### Point defects in crystals that contain oxygen: substitution energy, change in volume per atom and distance to the site's neighbours

The substitution energy, change in volume per atom and distance to the site's neighbours of 15 point defects in crystals that contain oxygen follow. They were calculated with UPET 0.3.1, using PET-MAD-S 1.6.

```
crystal    crystal structure                                                                defect  substitution energy (eV)  change in volume (%)  mean distance to neighbours (Å)
MgZn4CdO6               P3m1                                            Ga-doped, cell of 36 atoms                    −0.686                 −0.38                           1.8800
Mg3Zn2O5                R-3m                                            Al-doped, cell of 70 atoms                    −2.696                 −0.17                           1.9618
ReO3                  P6_322  Ta-doped, +1.5% biaxial strain in the (0001) plane, cell of 24 atoms                    −4.065                  0.96                           1.9683
SiGeSn2O8               Imm2                                            Sb-doped, cell of 48 atoms                     0.910                 −0.24                           1.9798
InSnBrO3                Pmmm                                            Sb-doped, cell of 24 atoms                     0.340                 −0.18                           2.0778
TaNbO5                  P2/m                                            Zr-doped, cell of 28 atoms                     0.429                  1.69                           2.0838
OsO2                P4_2/mnm                                            Bi-doped, cell of 24 atoms                     0.667                  5.36                           2.2152
NaNbO3                   R3c                                            Li-doped, cell of 40 atoms                    −0.027                 −0.77                           2.2641
HfSiO4              I4_1/amd                                            Bi-doped, cell of 36 atoms                     9.387                  2.18                           2.2872
InCuO2                  R-3m                                            Pb-doped, cell of 28 atoms                     0.400                  2.33                           2.3204
CuBiTeO               P4/nmm                                            Sb-doped, cell of 32 atoms                     0.820                 −0.18                           2.6152
LiCuO                 I4/mmm                                            Cd-doped, cell of 36 atoms                     2.698                  1.74                           2.6792
SrTiO3      cubic perovskite                                            Mg-doped, cell of 40 atoms                     3.452                 −0.98                           2.7212
LaTi2O6                I-42m                                            Sr-doped, cell of 36 atoms                     3.738                  0.45                           2.7841
SrCaTi2O6              I-42m                                            Ba-doped, cell of 40 atoms                     0.554                  1.08                           2.7920
```

Of all entries, Bi-doped HfSiO4 has the highest substitution energy: 9.387 eV. At the other end is Ta-doped ReO3, with −4.065 eV. The distance to the site's neighbours and the substitution energy tend to rise together. A larger distance to the site's neighbours usually comes with a higher substitution energy. Compare Ba-doped SrCaTi2O6 and Bi-doped HfSiO4. The distance to the site's neighbours of Ba-doped SrCaTi2O6 is larger: 2.7920 Å against 2.2872 Å. But its substitution energy is lower: 0.554 eV against 9.387 eV. Bi-doped HfSiO4 and Pb-doped InCuO2 have nearly the same distance to the site's neighbours: 2.2872 Å and 2.3204 Å. Their substitution energy differs clearly: 9.387 eV and 0.400 eV.